## Density and mean nearest-neighbour distance of crystals that contain nitrogen

Below are 10 crystals that contain nitrogen. Their density and mean nearest-neighbour distance come from calculations with PBE in GPAW.

```
crystal	structure	density (g/cm³)	mean nearest-neighbour distance (Å)
TiNb3N4	Pm-3m	7.6	2.188
VN	NiAs type	6.2	2.062
HfTi5N6	P-6m2	6.9	2.149
Zr3Ge3N8	R3	5.2	1.918
HfWMo2N4	P2/m	12.0	2.189
MgPbN2	R-3m	8.5	2.325
Cr2CN	P4/mmm	6.2	2.055
InBPN	P3m1	5.0	1.827
ZrNb5N6	Cmmm	8.1	2.193
ZrTi4N5	Immm	5.8	2.132
```

- The density is highest for HfWMo2N4, at 12.0 g/cm³. It is lowest for InBPN, at 5.0 g/cm³.
- In most cases, a higher density goes with a larger mean nearest-neighbour distance. There may be exceptions.
- An exception is Cr2CN. Its density is higher than that of ZrTi4N5, at 6.2 g/cm³ against 5.8 g/cm³. Its mean nearest-neighbour distance is smaller, though, at 2.055 Å against 2.132 Å.

Densities from PBE are usually slightly too low. This is because its volumes are slightly larger than measured.